## Point defects in crystals that contain tantalum compared by defect formation energy and density of states near the Fermi level

Calculations with PBEsol in Quantum ESPRESSO give the defect formation energy and density of states near the Fermi level shown here. The set holds 12 point defects in crystals that contain tantalum.

| crystal | crystal structure | defect | defect formation energy (eV) | DOS within 0.4 eV of the Fermi level (states/eV per atom) |
|---|---|---|---|---|
| Ta2Be | I4/mcm | Be-on-Ta antisite, cell of 24 atoms | 2.175 | 0.7 |
| TaAl | P4/mmm | Al-on-Ta antisite, cell of 32 atoms | 0.579 | 0.5 |
| TaMo3N4 | P-6m2 | Mo-on-Ta antisite, cell of 32 atoms | 1.063 | 0.4 |
| TaSiC2 | P6_3mc | Ta-on-Si antisite, cell of 32 atoms | 0.319 | 0.3 |
| TaN | NiAs type | Ta vacancy, cell of 35 atoms | 0.493 | 0.3 |
| YTaCu2Si4 | P4mm | N interstitial, cell of 33 atoms | -0.554 | 0.3 |
| TiTaNbC3 | P3m1 | N interstitial, cell of 25 atoms | 3.579 | 0.3 |
| Ta2C | CdI2 type | H interstitial, cell of 28 atoms | -0.464 | 0.3 |
| TaSiAs | P4/nmm | O interstitial, cell of 25 atoms | -0.168 | 0.3 |
| ZrTa7C8 | I4/mmm | Ta vacancy (site 3 of 3), cell of 31 atoms | 5.254 | 0.3 |
| TaNbN2 | Pmma | Nb vacancy, cell of 31 atoms | 1.925 | 0.2 |
| ScTaB4 | Pmmm | Sc-on-Ta antisite, cell of 24 atoms | -0.152 | 0.1 |

The highest defect formation energy belongs to the Ta vacancy in ZrTa7C8 (5.254 eV). The lowest defect formation energy belongs to the N interstitial in YTaCu2Si4 (-0.554 eV). No clear link between density of states near the Fermi level and defect formation energy appears here. Group the crystals by whether they contain silicon. There are 3 that do, with a mean defect formation energy of -0.134 eV. The others have a mean of 1.606 eV.

The defects are neutral. Their energies are for atoms exchanged with the pure elements.